**Point defects in crystals that contain iridium compared by change in volume per atom, density of states near the Fermi level and distance to the site's neighbours**

This table holds change in volume per atom, density of states near the Fermi level and distance to the site's neighbours for 9 point defects in crystals that contain iridium. The values come from HSE06 calculations in the unnamed plane-wave code.

```
crystal    crystal structure                      defect  change in volume (%)  DOS within 0.4 eV of the Fermi level (states/eV per atom)  mean distance to neighbours (Å)
NbIr                  P4/mmm  Hf-doped, cell of 32 atoms                 0.685                                                       0.65                             2.86
Ir                       fcc  Hf-doped, cell of 27 atoms                 1.280                                                       0.66                             2.71
BaIn9Ir2              P6/mmm  Zn-doped, cell of 24 atoms                -0.998                                                       0.18                             3.04
Al3Ir               P6_3/mmc                    4.17% Ga                 0.105                                                       0.17                             2.76
Ti3In3Ir2              P-62m  Mo-doped, cell of 24 atoms                -0.448                                                       0.26                             2.88
Nb3Ir                  Pm-3n                    12.5% Pt                 0.160                                                       0.54                             2.89
IrO2                  rutile                      25% Se                 1.149                                                       0.26                             1.96
AlIr               CsCl type                    3.12% Pb                 1.382                                                       0.27                             2.68
Ir3Mo               P6_3/mmc                    16.7% Nb                 0.513                                                       0.45                             2.74
```

The largest distance to the site's neighbours belongs to Zn-doped BaIn9Ir2, the smallest to IrO2 with 25% Se. Where the change in volume per atom is larger, the distance to the site's neighbours is mostly smaller. Compare Hf-doped NbIr and Al3Ir with 4.17% Ga: the change in volume per atom is 0.685 % against 0.105 %, the distance to the site's neighbours 2.86 Å against 2.76 Å, so Hf-doped NbIr combines a larger change in volume per atom with a distance to the site's neighbours that is larger.